This table holds calculated ionisation energy, band gap, mean nearest-neighbour distance and electron affinity for 8 films that contain magnesium. The method is PBEsol, and the program is the unnamed code.

```
crystal	crystal structure	film	ionisation energy (eV)	band gap (eV)	mean nearest-neighbour distance (Å)	electron affinity (eV)
Ba2MgAs2(100)	Cmc2_1	4.5 Å	2.55	1.05	2.78	1.50
MgSe(110)	rock salt	7.8 Å	5.10	1.27	2.57	3.83
MgHgTe2(110)	I-42d	9.1 Å	5.40	1.48	2.75	3.92
Mg2AlAgS4(100)	I-42m	14.2 Å	6.30	1.57	2.31	4.73
MgZnO2(010)	Pmc2_1	16.8 Å	5.16	1.66	1.94	3.51
Sr2MgB2S6(100)	C2/m	4.8 Å	4.37	1.95	2.08	2.42
Mg3ZnO4(10-10)	–	12 Å, Zn at the surface	5.84	2.15	1.99	3.69
MgTiO3(0001)	R-3	4.6 Å	5.00	3.50	1.90	1.50
```

A larger band gap tends to go with a smaller mean nearest-neighbour distance. Compare MgHgTe2(110) with MgSe(110). With 1.48 eV, MgHgTe2(110) has the larger band gap (against 1.27 eV), yet its mean nearest-neighbour distance of 2.75 Å is larger than the 2.57 Å of MgSe(110). The mean nearest-neighbour distance is largest for Ba2MgAs2(100), at 2.78 Å, and smallest for MgTiO3(0001), at 1.90 Å.